# Calculated elastic constant C12 and lattice parameter c of crystals of space group P4/mmm that contain nitrogen

The table below gives the elastic constant C12 and lattice parameter c of 10 crystals of space group P4/mmm that contain nitrogen, which I calculated with PBE in CP2K 2026.2. The mean atomic mass column comes from the formula alone, not from the calculations.

```
crystal    C12 (GPa)  c (Å)  mean atomic mass (u)
TaNbCN           273   4.45                  75.0
HfNbN2           277   4.49                  74.9
HfNbCN           214   4.54                  74.4
Sc2InBiN4         92   4.79                  58.7
GaInN2            54   4.54                  53.1
ScInN2            66   4.66                  46.9
InAlN2            48   4.46                  42.5
ZrTiN2           183   4.45                  41.8
YAlN2             58   4.59                  36.0
ScAlN2            46   4.35                  25.0
```

- Of all entries, HfNbN2 shows the highest elastic constant C12 (277 GPa) and ScAlN2 the lowest (46 GPa).
- Crystals with a higher mean atomic mass mostly have a higher elastic constant C12 as well.
- GaInN2 and ZrTiN2 go against this: GaInN2 has the higher mean atomic mass of the two (53.1 u against 41.8 u), yet its elastic constant C12 is lower (54 GPa against 183 GPa).
- InAlN2 and YAlN2 likewise go against the tendency. Although InAlN2 has the higher mean atomic mass of the two, at 42.5 u versus 36.0 u for YAlN2, its elastic constant C12 of 48 GPa is lower than that of YAlN2, which is 58 GPa.

These results say nothing about whether each crystal can actually be made. Some of them exist only on paper.